For 18 crystals of space group Amm2, the mean nearest-neighbour distance and formation energy were calculated with PBE using VASP, and the results are collected in the following table.

```
crystal        mean nearest-neighbour distance (Å)  formation energy (eV/atom)
Mg14SiBi                                      3.10                        0.02
InAu2                                         2.88                       -0.10
SrZrGa2Pb2                                    2.96                       -0.24
AlIn3As4                                      2.58                       -0.28
AlIn3As3P                                     2.54                       -0.29
WMoSi3Ge                                      2.62                       -0.30
FeNiB2                                        1.96                       -0.33
NiPtGe                                        2.41                       -0.33
Pd2Pt4Ge3                                     2.53                       -0.44
La2Be3As3P                                    2.36                       -0.61
Rb6SbPTe8                                     3.00                       -0.64
KScPb2O6                                      2.19                       -1.43
NbFeSn2O6                                     1.96                       -1.70
Be3CuO4                                       1.67                       -2.05
ZrNbGe2O6                                     1.95                       -2.07
BaCaTi4Pb2O12                                 1.99                       -2.74
SrZr2PbO6                                     2.14                       -2.89
NaLaHf2O6                                     2.14                       -3.28
```

Among the crystals in the table, Mg14SiBi has the largest mean nearest-neighbour distance, at 3.10 Å, and Be3CuO4 the smallest, at 1.67 Å. In general, the mean nearest-neighbour distance is larger where the formation energy is higher, with some exceptions. Not every pair follows this rule. With -0.29 eV/atom against -0.64 eV/atom, AlIn3As3P has a higher formation energy than Rb6SbPTe8, but its mean nearest-neighbour distance is smaller: 2.54 Å compared with 3.00 Å.